Using Quantum ESPRESSO 7.5 with PBE, I calculated the shear modulus, elastic constant C12, volume per atom and elastic constant C11 of 6 crystals of two elements, and these are the values.

| crystal | structure | shear modulus (GPa) | C12 (GPa) | volume per atom (Å³) | C11 (GPa) |
|---|---|---|---|---|---|
| Ga2Au | antifluorite | 16.8 | 64.07 | 19.853 | 85.27 |
| ZnAg | CsCl type | 21.5 | 93.16 | 16.070 | 100.20 |
| AgAu | P4/mmm | 27.8 | 80.89 | 17.820 | 166.08 |
| ZrH2 | I4/mmm | 29.7 | 94.22 | 9.191 | 221.72 |
| TeO2 | rutile | 48.4 | 128.32 | 14.936 | 164.57 |
| CrSi2 | P6_422 | 156.9 | 65.60 | 11.890 | 403.03 |

In general, where the elastic constant C11 is higher, the shear modulus tends to be higher too. This does not hold for AgAu and TeO2. With 166.08 GPa against 164.57 GPa, AgAu has the higher elastic constant C11, yet its shear modulus is lower: 27.8 GPa against 48.4 GPa. The elastic constant C11 ranges from 85.27 GPa for Ga2Au to 403.03 GPa for CrSi2.